The table below lists the formation energy and density of 14 crystals that contain ruthenium, calculated with PET-OMAD-S in UPET.

| crystal | formation energy (eV/atom) | density (g/cm³) |
|---|---|---|
| CdRuAsP (R3m) | 0.06 | 6.3 |
| Al2CuRu (Cmme) | -0.50 | 6.9 |
| AlRu (NiAs type) | -0.36 | 7.7 |
| AlRu (CsCl type) | -0.63 | 8.1 |
| Ru2Mo2CN3 (P3m1) | 0.10 | 9.2 |
| Ti2NbRu3 (Cmmm) | -0.56 | 9.3 |
| Ti2NbRu3 (P4/mmm) | -0.56 | 9.4 |
| ZrRu (CsCl type) | -0.65 | 9.5 |
| Ru3MoGe4 (R3) | -0.27 | 10.0 |
| Ru2P (Pnma) | -0.46 | 10.0 |
| CuRu3 (P-6m2) | 0.13 | 11.7 |
| HfRu (CsCl type) | -0.78 | 14.1 |
| TiRu5W4 (P4/mmm) | -0.04 | 14.8 |
| TaRu (P4/mmm) | -0.31 | 15.1 |

Sorting the crystals by formation energy does not bring any clear order into the density. Looking at the formation energy, HfRu is at the low end of the table with -0.78 eV/atom and CuRu3 at the high end with 0.13 eV/atom.